Effective electron mass and minimum direct gap of crystals of three elements: calculated values

The effective electron mass and minimum direct gap of 8 crystals of three elements have been calculated with MVS, using VASP. The results are collected in the following table. All calculations were performed on structures previously relaxed with HSE06. The values of mean atomic mass were obtained from the formula, not from the calculations.

```
crystal  structure  electron mass (mₑ)  minimum direct gap (eV)  mean atomic mass (u)
AlAuTe2      I-42d                0.16                     1.90                 119.8
Zn2TeSe      P-4m2                0.18                     2.51                  84.3
Zn2SeS       P-4m2                0.19                     2.88                  60.4
Zn2SeO       P-4m2                0.18                     1.38                  56.4
GeSnS4         I-4                0.51                     3.35                  53.3
GaAgO2        R-3m                0.37                     2.52                  52.4
Al3InP4       Amm2                0.33                     2.03                  40.0
MgSiP2       I-42d                0.34                     1.82                  28.6
```

Where the effective electron mass is larger, the mean atomic mass is mostly lower. This tendency is not followed by GeSnS4 and Al3InP4. Although GeSnS4 has the larger effective electron mass (0.51 mₑ, compared with 0.33 mₑ for Al3InP4), its mean atomic mass of 53.3 u is higher than the 40.0 u of Al3InP4. Among the crystals, 3 contain selenium. Their mean effective electron mass is 0.18 mₑ, against 0.34 mₑ for the remainder.